### Calculated outward shift of the neighbours, defect formation energy and density of states near the Fermi level of point defects in crystals that contain nickel

Calculations with PBE, carried out in the unnamed plane-wave code, gave the outward shift of the neighbours, defect formation energy and density of states near the Fermi level of 14 point defects in crystals that contain nickel shown in the table.

```
crystal      crystal structure                                                       defect  mean outward shift of neighbours (Å)  defect formation energy (eV)  DOS within 0.4 eV of the Fermi level (states/eV per atom)
NiPdSi                   P-62m  Pd-on-Si antisite (next to 3 Ni and 6 Pd), cell of 27 atoms                                 0.140                          2.24                                                       0.44
Al6CoNi3Ru2               Cmmm            Al-on-Ni antisite (8-fold site), cell of 36 atoms                                 0.111                          1.42                                                       0.45
CoNi3Si8                  R-3m                   Si vacancy (site 2 of 4), cell of 35 atoms                                 0.051                          0.99                                                       0.25
Ti4NiPt3Si8                 Pm         Si vacancy (next to 4 Pt and 2 Ti), cell of 31 atoms                                 0.033                          1.25                                                       0.62
Ni2Pd2Si3Ge                 Pm                   Si vacancy (site 3 of 3), cell of 31 atoms                                 0.015                          1.08                                                       0.30
Fe2CoNi5                  Pmmm                          Fe-on-Co antisite, cell of 32 atoms                                 0.010                          0.06                                                       0.79
Ni2PdPt                   Pmmm                          Pd-on-Pt antisite, cell of 32 atoms                                 0.004                          0.27                                                       1.48
NiPtSi                    P3m1                  Ni vacancy (13-fold site), cell of 23 atoms                                −0.001                          0.89                                                       0.37
FeCoNi                    P3m1                          Ni-on-Fe antisite, cell of 27 atoms                                −0.009                         −0.28                                                       1.18
Fe3CoNi8                  Cmmm                   Ni vacancy (site 1 of 3), cell of 23 atoms                                −0.023                          1.78                                                       0.83
YNi5                    P6/mmm                   Ni vacancy (8-fold site), cell of 35 atoms                                −0.031                          1.73                                                       1.15
Ni2SiGe                 P2_1/m                   Ni vacancy (site 1 of 2), cell of 31 atoms                                −0.040                          1.61                                                       0.33
NiSi                      Pnma                                 Ni vacancy, cell of 31 atoms                                −0.048                          1.97                                                       0.30
Ni3IrSi2Ge2               I4mm            Si-on-Ge antisite (6-fold site), cell of 32 atoms                                −0.074                         −0.59                                                       0.24
```

The defect formation energy was highest for the Pd-on-Si antisite in NiPdSi (2.24 eV) and lowest for the Si-on-Ge antisite in Ni3IrSi2Ge2 (−0.59 eV). A comparison of the defect formation energy with the outward shift of the neighbours revealed no systematic connection for these crystals. The defects carried no charge, and the pure elements served as the reference for exchanged atoms in their energies.